We look at the band gap, formation energy and volume per atom of 11 crystals of space group Cm. The numbers are calculated, not measured. The method is rev-vdW-DF2, and the program is Quantum ESPRESSO 7.5.

```
crystal	band gap (eV)	formation energy (eV/atom)	volume per atom (Å³)
W3SeS5	0.93	-0.8958	18.5
TiPtSe2S2	0.22	-0.8266	20.3
ReMoS4	0.00	-0.7428	17.7
CdPbS2	0.00	-0.4984	23.9
Mo4Te5Se2S	0.37	-0.4027	23.4
Sn3Bi6Te11Se	0.38	-0.2608	33.6
GaBi2SbTe6	0.00	-0.1657	32.5
Ge2Sb4Te5Se3	0.34	-0.1530	29.2
Sb4Te5Se	0.00	-0.1068	31.8
SiTe3S	0.00	0.0358	28.0
Si2PbS	0.00	0.0413	24.9
```

Crystals with a higher formation energy mostly have a larger volume per atom as well. This is a tendency, not a strict rule. Si2PbS and Sn3Bi6Te11Se do not fit the tendency. Si2PbS has a higher formation energy (0.0413 eV/atom, against -0.2608 eV/atom for Sn3Bi6Te11Se). Its volume per atom is smaller all the same (24.9 Å³, against 33.6 Å³). The range of the formation energy runs from -0.8958 eV/atom for W3SeS5 to 0.0413 eV/atom for Si2PbS. Split the table into two groups. The 6 crystals that contain tellurium average -0.1755 eV/atom in formation energy. The rest average -0.5845 eV/atom.